Calculated density, mean nearest-neighbour distance and formation energy of crystals that contain niobium

For 14 crystals that contain niobium, the density, mean nearest-neighbour distance and formation energy given below were calculated with AM05 in SIESTA 5.4.2. Unlike the other columns, the mean atomic mass comes from the formula, not from the calculations.

| crystal | structure | density (g/cm³) | mean nearest-neighbour distance (Å) | mean atomic mass (u) | formation energy (eV/atom) |
|---|---|---|---|---|---|
| TaNbN2 | P-6m2 | 11.793 | 2.21 | 75.5 | −1.496 |
| TaNb2CO2 | Cm | 10.288 | 2.21 | 68.5 | −1.290 |
| TiNb2Cu6Pt | P4mm | 10.056 | 2.56 | 81.0 | −0.063 |
| TaNb2VN4 | Pmm2 | 9.713 | 2.16 | 59.2 | −1.472 |
| Zr2TaNbN4 | P2_1/m | 9.590 | 2.21 | 64.0 | −1.724 |
| NbAlRu2 | Heusler | 9.301 | 2.65 | 80.5 | −0.625 |
| NbCu | Cmcm | 8.990 | 2.55 | 78.2 | 0.079 |
| LaNbPb2O6 | C2/m | 7.947 | 2.14 | 74.2 | −2.273 |
| NbSn2BiO6 | Amm2 | 6.198 | 2.05 | 63.5 | −1.632 |
| SrLi2Nb2O7 | I4/mmm | 4.648 | 2.04 | 33.3 | −2.732 |
| NaLiTaNbS6 | R3 | 3.929 | 2.41 | 49.6 | −1.093 |
| Na2TaNbS6 | R3 | 3.789 | 2.45 | 51.2 | −1.096 |
| Nb2O5 | I4/mmm | 3.344 | 1.91 | 38.0 | −2.614 |
| Nb2S5 | I4/mmm | 2.444 | 2.31 | 49.4 | −0.546 |

The density ranges from 2.444 g/cm³ for Nb2S5 to 11.793 g/cm³ for TaNbN2. Crystals with a higher mean atomic mass tend to have a higher density as well. The trend does not hold for NbAlRu2 relative to TaNb2CO2. The mean atomic mass is higher for NbAlRu2 (80.5 u) than for TaNb2CO2 (68.5 u), while the density is lower for NbAlRu2 (9.301 g/cm³) than for TaNb2CO2 (10.288 g/cm³). NbAlRu2 has the heavier atoms, yet its density is below that of TaNb2CO2. The cause is the volume per atom, 14.373 Å³ against 11.050 Å³, which enters the density as the denominator under the mean atomic mass. Calculations of this kind do not show whether all of these crystals can be made, and some of them exist only on paper.